**Calculated volume per atom, formation energy and density of crystals of space group R-3m that contain tellurium**

This section reports the volume per atom, formation energy and density of 6 crystals of space group R-3m that contain tellurium. The values were calculated with UPET, using PET-OMat-S. The mean atomic mass in the table is not a calculated result but follows from the chemical formula.

```
crystal     volume per atom (Å³)  formation energy (eV/atom)  mean atomic mass (u)  density (g/cm³)
Cd5TeSe2S2                23.487                       -0.43                  91.2             6.45
AgSbTe2                   28.628                       -0.09                 121.2             7.03
LiSbTe2                   28.773                       -0.45                  96.0             5.54
AgBiTe2                   29.899                       -0.14                 143.0             7.94
Bi2TeSe                   30.467                       -0.12                 156.1             8.51
SnPb4Te5                  34.988                       -0.39                 158.6             7.52
```

- The volumes per atom range from 23.487 Å³ for Cd5TeSe2S2 to 34.988 Å³ for SnPb4Te5.
- In general, the volume per atom is larger where the mean atomic mass is higher.
- A counterexample is AgSbTe2, whose mean atomic mass (121.2 u) is higher than that of LiSbTe2 (96.0 u) but whose volume per atom (28.628 Å³) is smaller than the value for LiSbTe2 (28.773 Å³).